### Table of distance to the site's neighbours and maximum gap near the Fermi level for titanium-doped crystals

The table lists the distance to the site's neighbours and maximum gap near the Fermi level of 10 titanium-doped crystals. All values come from calculations with PBEsol in GPAW.

```
crystal    crystal structure                             defect  mean distance to neighbours (Å)  max. gap near the Fermi level (eV)
BiSbTe3                    –  Ti-doped, sheet, cell of 20 atoms                            2.820                                0.61
HfSe2                      –  Ti-doped, sheet, cell of 36 atoms                            2.572                                0.26
Ga2InAs3               I-4m2         Ti-doped, cell of 30 atoms                            2.485                                0.57
AlInS3                   R3c         Ti-doped, cell of 30 atoms                            2.465                                1.14
SnS2                   Fd-3m         Ti-doped, cell of 24 atoms                            2.455                                0.55
ZnCo2S4               spinel         Ti-doped, cell of 28 atoms                            2.409                                0.44
Al2CO                  P-6m2         Ti-doped, cell of 32 atoms                            2.059                                1.61
ScAlIn2O6                 R3         Ti-doped, cell of 40 atoms                            2.022                                2.78
SrHfO3      cubic perovskite         Ti-doped, cell of 40 atoms                            1.984                                2.89
YVO4                I4_1/amd         Ti-doped, cell of 36 atoms                            1.802                                2.85
```

The distance to the site's neighbours and the maximum gap near the Fermi level mostly run in opposite directions: a larger distance to the site's neighbours usually comes with a smaller maximum gap near the Fermi level. Ti-doped BiSbTe3 runs against this trend. Its distance to the site's neighbours is larger than that of Ti-doped ZnCo2S4 (2.820 Å against 2.409 Å), yet its maximum gap near the Fermi level is larger (0.61 eV against 0.44 eV).